Listed: electron affinity, ionisation energy and minimum direct gap of 8 films with (11-20) faces. All values were calculated with HSE06@PBE in GPAW. The crystal structures had been relaxed beforehand with PBEsol.

```json
[
  {"crystal": "Sn2PbTe2Se(11-20)", "crystal structure": "P3m1", "film": "6.6 Å", "electron affinity (eV)": 3.909, "ionisation energy (eV)": 4.561, "minimum direct gap (eV)": 0.893},
  {"crystal": "CdTe(11-20)", "crystal structure": "wurtzite", "film": "9.2 Å", "electron affinity (eV)": 3.447, "ionisation energy (eV)": 5.818, "minimum direct gap (eV)": 2.370},
  {"crystal": "MgZnTe2(11-20)", "crystal structure": "P3m1", "film": "4.4 Å", "electron affinity (eV)": 2.718, "ionisation energy (eV)": 6.324, "minimum direct gap (eV)": 3.607},
  {"crystal": "MgTe(11-20)", "crystal structure": "wurtzite", "film": "20.5 Å", "electron affinity (eV)": 2.971, "ionisation energy (eV)": 6.336, "minimum direct gap (eV)": 3.365},
  {"crystal": "MgZnSe2(11-20)", "crystal structure": "R3m", "film": "8.2 Å", "electron affinity (eV)": 3.385, "ionisation energy (eV)": 6.630, "minimum direct gap (eV)": 3.246},
  {"crystal": "CdS(11-20)", "crystal structure": "NiAs type", "film": "11.5 Å", "electron affinity (eV)": 4.556, "ionisation energy (eV)": 6.818, "minimum direct gap (eV)": 2.261},
  {"crystal": "BN(11-20)", "crystal structure": "wurtzite", "film": "7.6 Å", "electron affinity (eV)": 2.071, "ionisation energy (eV)": 7.532, "minimum direct gap (eV)": 5.739},
  {"crystal": "Al2O3(11-20)", "crystal structure": "R3m", "film": "4.5 Å", "electron affinity (eV)": 3.119, "ionisation energy (eV)": 7.751, "minimum direct gap (eV)": 4.854}
]
```

A tendency is seen for the minimum direct gap to be smaller in crystals whose electron affinity is larger. Against the tendency, the minimum direct gap of CdS(11-20) is larger than that of Sn2PbTe2Se(11-20) (2.261 eV against 0.893 eV), although CdS(11-20) has the larger electron affinity (4.556 eV against 3.909 eV). A mean minimum direct gap of 2.559 eV is found for the 4 crystals that contain tellurium, against 4.025 eV for the rest. The minimum direct gap of BN(11-20), 5.739 eV, is the largest minimum direct gap in the table. At the other end stands Sn2PbTe2Se(11-20) with 0.893 eV.